Crystals of space group R3: maximum atomic spin moments

Below are maximum atomic spin moments of 17 crystals of space group R3. We calculated them with GPAW 26.7.0 at the PBE level. We did not relax the structures again here. They had already been relaxed with PBEsol. The mean atomic mass follows directly from each formula.

| crystal | mean atomic mass (u) | max. spin moment of an atom (μB) |
|---|---|---|
| MnBe3AgAu3 | 97.59 | 3.62 |
| Ga3FeO6 | 36.10 | 3.96 |
| TiAl2GaO6 | 26.75 | 0.77 |
| ZrMn2PbO6 | 50.43 | 4.09 |
| MnBe3Au3Hg | 109.18 | 3.62 |
| Fe3RuSn4 | 92.93 | 1.66 |
| FeCo6RuSi8 | 45.95 | 0.43 |
| AlFe2BiO6 | 44.36 | 3.66 |
| LaFeBi2O6 | 70.87 | 3.91 |
| ScTi2FeO6 | 29.25 | 3.35 |
| InFe3O6 | 37.83 | 3.72 |
| AlFe3O6 | 29.05 | 3.65 |
| TiAl2BiO6 | 40.68 | 0.74 |
| ZrMn2SnO6 | 41.58 | 4.24 |
| MnCdCu2Cl6 | 50.71 | 4.30 |
| FeCo3Si4 | 43.12 | 0.29 |
| TiAl3O6 | 22.48 | 0.78 |

Of all entries, MnCdCu2Cl6 has the largest maximum atomic spin moment, 4.30 μB. FeCo3Si4 has the smallest one, 0.29 μB. The table shows no clear link between mean atomic mass and maximum atomic spin moment. The 4 crystals that contain titanium have a mean maximum atomic spin moment of 1.41 μB. The others average 3.17 μB.